Results for crystals of space group P3m1 that contain nitrogen: effective electron mass, minimum direct gap, mean nearest-neighbour distance and formation energy

This table holds effective electron mass, minimum direct gap, mean nearest-neighbour distance and formation energy of 14 crystals of space group P3m1 that contain nitrogen, each computed with PBEsol using VASP 6.6.1.

| crystal | electron mass (mₑ) | minimum direct gap (eV) | mean nearest-neighbour distance (Å) | formation energy (eV/atom) |
|---|---|---|---|---|
| GaBPN | 0.24 | 0.44 | 1.7734 | -0.485 |
| Sc6AlGaN8 | 0.52 | 1.12 | 2.0132 | -1.634 |
| Al3GaIn2N6 | 0.18 | 0.74 | 1.9358 | -0.778 |
| YScAl2In2N6 | 0.51 | 1.88 | 2.2035 | -0.934 |
| YAl2GaN4 | 0.23 | 2.26 | 1.9469 | -1.158 |
| ScGaAsN | 0.65 | 1.34 | 2.1135 | -0.895 |
| ScAl2In3N6 | 0.17 | 0.78 | 2.0080 | -0.711 |
| ScAl3In2N6 | 0.22 | 0.75 | 1.9718 | -0.928 |
| Y4AlGa3N8 | 0.25 | 1.30 | 2.0421 | -1.063 |
| YAl4InN6 | 0.26 | 1.52 | 1.9336 | -1.128 |
| YAl2InN4 | 0.21 | 1.31 | 1.9841 | -1.002 |
| Sc3Al3Ga2N8 | 0.30 | 2.75 | 1.9508 | -1.315 |
| YAl5N6 | 0.38 | 2.59 | 1.9201 | -1.408 |
| YGa4InN6 | 0.14 | 0.76 | 1.9805 | -0.570 |

GaBPN has the highest formation energy (-0.485 eV/atom), Sc6AlGaN8 the lowest (-1.634 eV/atom). The minimum direct gap tends to fall as the formation energy rises, with some exceptions. Not every pair follows this. For YScAl2In2N6 the formation energy is -0.934 eV/atom, for Sc6AlGaN8 it is -1.634 eV/atom, yet the minimum direct gap of YScAl2In2N6, at 1.88 eV, is larger than the 1.12 eV of Sc6AlGaN8. Crystals that contain aluminium, 11 in all, show a mean formation energy of -1.096 eV/atom. For the others the mean is -0.650 eV/atom. With almost equal formation energy, -0.934 eV/atom for YScAl2In2N6 and -0.928 eV/atom for ScAl3In2N6, the two still differ clearly in minimum direct gap, at 1.88 eV and 0.75 eV.